**A table of point defects in crystals that contain sulfur with their distance to the site's neighbours and change in volume per atom**

The table below lists the distance to the site's neighbours and change in volume per atom of 12 point defects in crystals that contain sulfur, all calculated with PBEsol in VASP 6.6.1.

<table>
<tr><th>crystal</th><th>crystal structure</th><th>defect</th><th>mean distance to neighbours (Å)</th><th>change in volume (%)</th></tr>
<tr><td>PbSnS2</td><td>P4/mmm</td><td>Ga-doped, cell of 32 atoms</td><td>2.83</td><td>-2.1</td></tr>
<tr><td>Pb3SeS2</td><td>P-3m1</td><td>In-doped, cell of 24 atoms</td><td>2.84</td><td>-1.4</td></tr>
<tr><td>CrCuS2</td><td>R3m</td><td>14.3% Co, +3% biaxial strain in the (0001) plane</td><td>2.37</td><td>-0.8</td></tr>
<tr><td>Cd3HgS4</td><td>Amm2</td><td>Ga-doped, cell of 32 atoms</td><td>2.32</td><td>-0.6</td></tr>
<tr><td>SnSeS</td><td>C2</td><td>Sb-doped, cell of 24 atoms</td><td>2.71</td><td>-0.2</td></tr>
<tr><td>Mg4HgS5</td><td>R3m</td><td>P-doped, cell of 30 atoms</td><td>2.46</td><td>-0.1</td></tr>
<tr><td>CoSbS</td><td>P2_13</td><td>P-doped, cell of 24 atoms</td><td>2.34</td><td>0.0</td></tr>
<tr><td>Pb2SeS</td><td>P4/mmm</td><td>12.5% Br, +0.75% biaxial strain in the (001) plane</td><td>3.20</td><td>0.6</td></tr>
<tr><td>CdS2</td><td>Pa-3</td><td>12.5% Cl</td><td>2.67</td><td>1.9</td></tr>
<tr><td>MgZn3S4</td><td>P3m1</td><td>25% As</td><td>2.46</td><td>2.8</td></tr>
<tr><td>KCu4S3</td><td>P4/mmm</td><td>I-doped, cell of 32 atoms</td><td>2.83</td><td>3.7</td></tr>
<tr><td>CuS</td><td>P6_3/mmc</td><td>16.7% Br</td><td>2.72</td><td>9.3</td></tr>
</table>

The change in volume per atom and the distance to the site's neighbours do not seem to follow each other here in any clear way.